## Point defects in crystals that contain rhodium: maximum shift of a host atom and defect formation energy

Calculations with PET-OMAD-S in UPET give the maximum shift of a host atom and defect formation energy of the 12 point defects in crystals that contain rhodium listed here.

```
crystal     crystal structure                                                                        defect  max. shift of a host atom (Å)  defect formation energy (eV)
CaRh2B2                  Fddd                                           Ca-on-Rh antisite, cell of 30 atoms                           0.71                          4.08
Al3Rh              Cu3Au type                                              H interstitial, cell of 33 atoms                           0.04                          0.55
Li2GaRh                 F-43m                                                  Ga vacancy, cell of 31 atoms                           0.52                          2.75
HfRh3              Cu3Au type                                           Hf-on-Rh antisite, cell of 32 atoms                           0.18                         -1.07
Al3Rh2Ru               P4/mmm                            Ru-on-Al antisite (14-fold site), cell of 24 atoms                           0.06                          2.87
Pt5Rh3                 I4/mmm                          Pt vacancy (next to 6 Pt and 6 Rh), cell of 31 atoms                           0.07                          1.49
Cd2Rh                  P4/mmm  Cd-on-Rh antisite, −0.8% biaxial strain in the (001) plane, cell of 24 atoms                           0.07                          0.13
ScRh3B                  Pm-3m                                                  Sc vacancy, cell of 39 atoms                           0.02                          5.81
TiAlCoRh                 P4mm                                                  Al vacancy, cell of 31 atoms                           0.18                          2.31
LaRhGe3                  Fmm2  Ge-on-Rh antisite, +1.2% biaxial strain in the (110) plane, cell of 25 atoms                           0.20                          2.86
Zr2Rh                  I4/mcm                                                  Rh vacancy, cell of 23 atoms                           0.06                          2.66
LiHf2InRh4               R-3m                                           Hf-on-Li antisite, cell of 32 atoms                           0.08                         -0.73
```

The highest defect formation energy in the table belongs to the Sc vacancy in ScRh3B (5.81 eV), the lowest to the Hf-on-Rh antisite in HfRh3 (-1.07 eV). No consistent pattern links the defect formation energy to the maximum shift of a host atom in these data. These are neutral defects, and the stated energies correspond to exchanging atoms with the pure elements.